# Results for crystals that contain hafnium, bulk modulus, Poisson's ratio, mean nearest-neighbour distance and Debye temperature

Here are the calculated bulk modulus, Poisson's ratio, mean nearest-neighbour distance and Debye temperature for 7 crystals that contain hafnium, obtained with PET-MAD-S 1.6+D3(BJ) in UPET 0.3.1.

| crystal | bulk modulus (GPa) | Poisson's ratio | mean nearest-neighbour distance (Å) | elastic Debye temperature (K) |
|---|---|---|---|---|
| HfO2 (Pa-3) | 256.06 | 0.313 | 2.1014 | 484 |
| Hf3Si3N8 (R3) | 159.22 | 0.273 | 1.7957 | 493 |
| Hf3SiGe2N8 (Pm) | 156.15 | 0.400 | 1.8632 | 306 |
| ZrHfSn2S8 (C2/m) | 45.16 | 0.244 | 2.5532 | 286 |
| HfNF (half-Heusler) | 234.49 | 0.347 | 2.2189 | 412 |
| LiHfAlPd (F-43m) | 124.79 | 0.281 | 2.7128 | 364 |
| HfSnO4 (P-42_1m) | 218.73 | 0.293 | 2.0610 | 517 |

On the whole, the Debye temperature is higher where the bulk modulus is higher. An exception is HfO2: its bulk modulus is higher than that of HfSnO4 (256.06 GPa against 218.73 GPa), yet its Debye temperature is lower (484 K against 517 K). Likewise, the bulk modulus of HfNF is higher than that of Hf3Si3N8 (234.49 GPa and 159.22 GPa), yet its Debye temperature is lower, with 412 K for HfNF and 493 K for Hf3Si3N8.